This table brings together 12 films with (010) faces that contain nitrogen and their electron affinity, mean nearest-neighbour distance and band gap. The numbers come from r2SCAN calculations run in VASP.

```
crystal         crystal structure    film  electron affinity (eV)  mean nearest-neighbour distance (Å)  band gap (eV)
Al3AsPN(010)                 Imm2   5.5 Å                   4.571                                2.115           0.24
Al2PN(010)                     Cm  10.4 Å                   2.980                                1.974           2.88
Sc3AlInN5(010)               Imm2   6.7 Å                   2.743                                2.168           1.33
ScAl5N6(010)                 C2/m  13.2 Å                   3.538                                1.970           1.31
KCSN(010)                    Pbcm  13.1 Å                   1.552                                1.714           4.65
LuScAlN3(010)                Imm2   4.5 Å                   1.984                                2.104           1.47
Al3InN4(010)                   Cm   6.4 Å                   3.565                                1.856           2.15
AlBN2(010)                     Cm   6.7 Å                   2.676                                1.545           2.49
Mg2TaN3(010)                 C2/m  13.9 Å                   4.130                                2.075           0.51
Ge2SnN4(010)               P2_1/m   6.4 Å                   5.270                                1.820           0.94
Ga3AlN4(010)                   Cm   7.9 Å                   3.619                                1.873           2.32
Al3SbPN(010)                   Cm   5.4 Å                   4.529                                2.078           0.65
```

As a rule of thumb, the electron affinity tends to be smaller where the band gap is larger. There are exceptions. Al2PN(010) goes against this: its band gap is larger than that of LuScAlN3(010) (2.88 eV against 1.47 eV), yet its electron affinity is larger (2.980 eV against 1.984 eV). No crystal here goes above the electron affinity of Ge2SnN4(010), which is 5.270 eV, or below that of KCSN(010), which is 1.552 eV.